For 13 crystals of three elements, the table gives the band gaps. These are calculated values, obtained with r2SCAN in VASP 6.6.1. We did not relax the structures with the same method: that step had already been done with PBE. The mean atomic mass is not a result of the calculations. It follows directly from the formula of each crystal.

| crystal | structure | band gap (eV) | mean atomic mass (u) |
|---|---|---|---|
| Hg6SeS5 | C2/m | 0.000 | 120 |
| RuMoSi4 | Cmme | 0.000 | 52 |
| Zr2TiO6 | P-3m1 | 2.287 | 36 |
| WMoSb2 | P-3m1 | 0.000 | 131 |
| AlInO3 | R32 | 2.961 | 38 |
| AlIn2Bi3 | P3m1 | 0.000 | 147 |
| SrZrO3 | Cmcm | 4.023 | 45 |
| Cr2MoPb6 | C222 | 0.000 | 160 |
| YAlO3 | C2/m | 4.552 | 33 |
| Zr3GeO8 | Amm2 | 3.047 | 40 |
| Al4GeO8 | C2/m | 4.404 | 24 |
| Cs3NbO8 | I-42m | 3.300 | 52 |
| CoNiSn2 | Pnnm | 0.000 | 89 |

- The 7 crystals that contain oxygen have a mean band gap of 3.511 eV, the others one of 0.000 eV.
- As a rule of thumb, a higher mean atomic mass goes with a smaller band gap in this table, with some exceptions.
- SrZrO3 and Zr2TiO6 go against this. Although SrZrO3 has the higher mean atomic mass of the two (45 u and 36 u), its band gap of 4.023 eV is larger than the 2.287 eV of Zr2TiO6.